### Work function and density of states near the Fermi level of films that contain silicon

The table below holds calculated values of work function and density of states near the Fermi level for 9 films that contain silicon. All of them come from LDA runs in GPAW. Before these calculations, PBEsol relaxes the crystal structures.

```
crystal,crystal structure,film,work function (eV),DOS within 0.2 eV of the Fermi level (states/eV per atom)
Co4SiGe(010),P2_1/m,3.7 Å,4.6,1.306
BeCo2Si(110),Heusler,3.8 Å,5.2,0.922
NiSiGe(110),half-Heusler,5.9 Å,5.0,0.540
BaPtSi(001),–,"10 Å, Pt at the surface",3.3,0.523
TaSiAs(100),P4/nmm,8.7 Å,4.8,0.476
CaSi2(10-11),R-3m,12.9 Å,4.1,0.426
AlPt2Si(110),–,"9 Å, Si at the surface",5.2,0.410
NiPdSi2(010),Pmn2_1,16.1 Å,5.0,0.401
Pt4Si2GeSn(100),–,"7 Å, Sn at the surface",4.9,0.399
```

The density of states near the Fermi level ranges from 0.399 states/eV per atom for Pt4Si2GeSn(100) to 1.306 states/eV per atom for Co4SiGe(010). Across these crystals, the work function does not follow the density of states near the Fermi level in any clear way.